### Overview of electron affinity, minimum direct gap, ionisation energy and mean nearest-neighbour distance in films with (010) faces

Each row below is one of 8 films with (010) faces, with its electron affinity, minimum direct gap, ionisation energy and mean nearest-neighbour distance as calculated by Quantum ESPRESSO using PBEsol.

| crystal | crystal structure | film | electron affinity (eV) | minimum direct gap (eV) | ionisation energy (eV) | mean nearest-neighbour distance (Å) |
|---|---|---|---|---|---|---|
| CsO(010) | Immm | 12.7 Å | 1.11 | 1.2 | 2.3 | 2.1701 |
| Pb2TeS(010) | C2/m | 11.0 Å | 4.34 | 0.3 | 4.5 | 2.8914 |
| SiSnSeO3(010) | – | 9 Å, Se at the surface | 4.82 | 0.8 | 5.5 | 1.8812 |
| SrSO3(010) | P2_1/m | 5.3 Å | 1.58 | 4.5 | 5.9 | 1.7245 |
| ZnCd3Se4(010) | Cm | 4.2 Å | 3.68 | 2.2 | 5.9 | 2.4690 |
| TaNbO5(010) | Cm | 7.7 Å | 4.06 | 2.9 | 6.5 | 1.8676 |
| Au2O3(010) | Fdd2 | 9.6 Å | 6.33 | 0.3 | 6.5 | 1.9735 |
| HfTiO4(010) | P2_1/m | 5.8 Å | 3.44 | 4.2 | 7.6 | 1.8495 |

Of all entries, SrSO3(010) has the smallest mean nearest-neighbour distance and Pb2TeS(010) the largest, at 1.7245 Å and 2.8914 Å respectively. The minimum direct gap mostly runs against the mean nearest-neighbour distance: when the mean nearest-neighbour distance is larger, the minimum direct gap is usually smaller. The trend does not hold for ZnCd3Se4(010) and SiSnSeO3(010). ZnCd3Se4(010) has a larger mean nearest-neighbour distance than SiSnSeO3(010) (2.4690 Å and 1.8812 Å). Its minimum direct gap of 2.2 eV is still larger than the 0.8 eV of SiSnSeO3(010). SiSnSeO3(010) and HfTiO4(010) have nearly the same mean nearest-neighbour distance (1.8812 Å and 1.8495 Å), but their minimum direct gaps clearly differ: 0.8 eV against 4.2 eV.